**Crystals of three elements: bulk modulus, Young's modulus and effective electron mass**

Here you will find 8 crystals of three elements with their bulk modulus, Young's modulus and effective electron mass, each value calculated using PBE+D3(BJ) as implemented in VASP.

| crystal | structure | bulk modulus (GPa) | Young's modulus (GPa) | electron mass (mₑ) |
|---|---|---|---|---|
| B4PN3 | P-6m2 | 104.9 | 150.9 | 0.08 |
| W2SeS3 | P3m1 | 64.0 | 116.6 | 0.50 |
| Zn2SO4 | P2/c | 52.1 | 59.4 | 0.39 |
| Pt2SnS6 | P-31m | 41.2 | 59.0 | 0.74 |
| LaInTe3 | P3m1 | 31.4 | 29.2 | 0.39 |
| SiPbS4 | P-4m2 | 30.8 | 40.0 | 0.19 |
| GaIn3S4 | P3m1 | 30.5 | 45.1 | 0.16 |
| Cu2ICl | P4mm | 25.1 | 27.4 | 0.25 |

Knowing the effective electron mass of a crystal here tells you little about its bulk modulus, because the two do not track each other in any clear way. Of all entries, Pt2SnS6 has the largest effective electron mass (0.74 mₑ) and B4PN3 has the smallest effective electron mass (0.08 mₑ).